**Crystals of two elements, Young's modulus, Poisson's ratio and elastic constant C13**

Here are Young's modulus, Poisson's ratio and elastic constant C13 for 19 crystals of two elements. All values come from MACE-MPA-0 calculations run in MACE.

```
crystal            Young's modulus (GPa)  Poisson's ratio  C13 (GPa)
Al3Co (R-3m)                      110.13             0.31       58.4
ZrS (WC type)                     246.70             0.29      145.0
CoCu (I4_1/amd)                   187.08             0.31      138.3
V7Mn (I4/mmm)                     160.42             0.37      141.4
WAs2 (I4/mmm)                      82.58             0.40      118.7
PtIr9 (P-6m2)                     361.50             0.34      243.1
Cu5Pt (P-3m1)                     154.67             0.33       92.9
InSb (wurtzite)                    46.58             0.30       21.8
TiV (I4_1/amd)                     46.76             0.42       82.2
BiSb7 (R3m)                        38.18             0.32       27.1
Ba2Sr7 (P-3m1)                     11.31             0.33        3.6
NiBi2 (P31m)                       37.82             0.36       29.8
LiAu8 (I4/mmm)                     63.34             0.41      110.0
Th2Zn17 (R-3m)                    123.53             0.27       55.0
Co2Ir (CdI2 type)                 349.28             0.27      135.7
NiMo2 (I4/mcm)                    101.48             0.43      197.1
NiRu5 (P-6m2)                     436.18             0.26      169.1
Ta2Ga (P6_3/mmc)                  187.73             0.35       96.2
AgMo (WC type)                     71.20             0.42       86.3
```

There is a general tendency for a higher Young's modulus to come with a higher elastic constant C13. Compare Ta2Ga with NiMo2: Young's modulus is 187.73 GPa and 101.48 GPa, elastic constant C13 is 96.2 GPa and 197.1 GPa. So Ta2Ga has the higher Young's modulus but the lower elastic constant C13. Of all crystals in the table, NiRu5 has the highest Young's modulus (436.18 GPa) and Ba2Sr7 the lowest Young's modulus (11.31 GPa).